Electron affinity, ionisation energy and minimum direct gap for sheets that contain indium

The table below lists 6 sheets that contain indium with their electron affinity, ionisation energy and minimum direct gap. All values were calculated with PBE+D3 in GPAW. We did not relax the structures with the same method. They had already been relaxed with PBE+D3(BJ).

```
crystal	form	electron affinity (eV)	ionisation energy (eV)	minimum direct gap (eV)
InCuP2Se6	single layer	4.4	4.99	0.6
InTe	2 layers	3.8	4.75	1.0
In2Te5	2 layers	4.1	4.95	1.0
InSe	turned 180°, Se over In	4.6	5.66	1.2
GaIn2Se3	2 layers	4.2	5.36	1.2
GaInS2	2 layers	4.4	5.89	1.6
```

Crystals with a larger minimum direct gap tend to have a higher ionisation energy as well, though not in every case. The tendency does not hold for InTe and InCuP2Se6. The minimum direct gap of InTe is 1.0 eV and that of InCuP2Se6 is 0.6 eV, but the ionisation energy of InTe (4.75 eV) is lower than that of InCuP2Se6 (4.99 eV). GaInS2 comes out on top in minimum direct gap, at 1.6 eV, while InCuP2Se6 sits at the bottom with 0.6 eV.